### Computed distance to the site's neighbours and gap between filled and empty levels across nickel-doped crystals

The table below lists the distance to the site's neighbours and gap between filled and empty levels of 8 nickel-doped crystals. All values were calculated with r2SCAN+rVV10 in the unnamed plane-wave code.

| crystal | crystal structure | defect | mean distance to neighbours (Å) | gap between filled and empty levels (eV) |
|---|---|---|---|---|
| HgO | P3_221 | Ni-doped, cell of 24 atoms | 1.94 | 0.730 |
| SiN2 | Pa-3 | Ni-doped, cell of 48 atoms | 1.92 | 2.080 |
| InCuSe2 | I-42d | Ni-doped, cell of 32 atoms | 2.35 | 0.000 |
| RhP2 | P2_1/c | Ni-doped, cell of 36 atoms | 2.31 | 0.000 |
| GeO2 | Pbcn | Ni-doped, cell of 24 atoms | 1.87 | 1.228 |
| HfSe2 | CdI2 type | Ni-doped, cell of 54 atoms | 2.47 | 0.301 |
| LiNbO3 | R-3 | Ni-doped, cell of 40 atoms | 2.11 | 0.000 |
| Cu2ZnSnSe4 | I-4 | Ni-doped, cell of 40 atoms | 2.34 | 0.000 |

For the 3 entries that contain selenium, the gap between filled and empty levels averages 0.100 eV. For all other entries the average is 0.808 eV. As a rough rule in this set, the larger the gap between filled and empty levels, the smaller the distance to the site's neighbours, with some pairs breaking the pattern. A case that breaks the pattern is Ni-doped HfSe2. Its gap between filled and empty levels of 0.301 eV is larger than the 0.000 eV of Ni-doped RhP2, and yet its distance to the site's neighbours, at 2.47 Å, is larger than the 2.31 Å of Ni-doped RhP2.